### A table of formation energy and maximum atomic spin moment for crystals that contain oxygen

For this exercise we take 9 crystals that contain oxygen and tabulate their formation energy and maximum atomic spin moment, values that were calculated with PBE+U using VASP. The mean atomic mass is simply obtained from the formula of each crystal, not from the calculations.

| crystal | structure | mean atomic mass (u) | formation energy (eV/atom) | max. spin moment of an atom (μB) |
|---|---|---|---|---|
| Na6Ni2O5 | P4_2/mnm | 26 | -1.31 | 1.58 |
| Fe2NiBi3O9 | C2/m | 63 | -1.52 | 4.21 |
| ZnFeGeO4 | Pnma | 37 | -1.86 | 3.75 |
| Mn2Cr2O7 | Fdd2 | 30 | -1.91 | 4.10 |
| Cr3Co3O8 | R-3m | 33 | -1.94 | 2.92 |
| SrFe2C2O7 | C2 | 28 | -2.00 | 3.66 |
| MnAg2Si2O6 | Fdd2 | 38 | -2.20 | 4.58 |
| Ba2MnFeO5 | Fmmm | 52 | -2.40 | 4.12 |
| BaCr2P2O10 | Fddd | 31 | -2.58 | 2.60 |

If we order the crystals by mean atomic mass, the maximum atomic spin moment mostly increases along the list, so a higher mean atomic mass tends to come with a larger maximum atomic spin moment. Cr3Co3O8 and Mn2Cr2O7 go against this tendency. Cr3Co3O8 has the higher mean atomic mass (33 u against 30 u), yet its maximum atomic spin moment is smaller: 2.92 μB against 4.10 μB.